### The elastic constant C33 and transverse speed of sound of crystals that contain molybdenum

Here we compare 8 crystals that contain molybdenum by their elastic constant C33 and transverse speed of sound. The values are not measured but calculated, with MACE-MPA-0 in MACE 0.3.16.

| crystal | structure | C33 (GPa) | transverse speed of sound (km/s) |
|---|---|---|---|
| CrMoC2 | P-3m1 | 739.9 | 5.09 |
| Ru6WMo | P-6m2 | 620.3 | 3.57 |
| CrMoC2 | P4/mmm | 515.4 | 3.92 |
| Nb3Mo3C4 | P4mm | 510.1 | 3.98 |
| NbMoN | P3m1 | 401.1 | 1.90 |
| Nb5Mo3 | P4/mmm | 388.9 | 2.28 |
| CrMoN | P4/nmm | 384.4 | 3.29 |
| NbMo2 | CdI2 type | 362.8 | 3.12 |

There is a tendency for transverse speed of sound and elastic constant C33 to go together: a higher transverse speed of sound generally comes with a higher elastic constant C33. The tendency has exceptions. One is Nb3Mo3C4, which has a higher transverse speed of sound than Ru6WMo (3.98 km/s against 3.57 km/s) but an elastic constant C33 of 510.1 GPa, lower than the 620.3 GPa of Ru6WMo.

The highest elastic constant C33 in the table belongs to CrMoC2 (P-3m1), at 739.9 GPa, and the lowest to NbMo2, at 362.8 GPa. The mean elastic constant C33 is 588.5 GPa for the 3 crystals that contain carbon and 431.5 GPa for the rest of the table.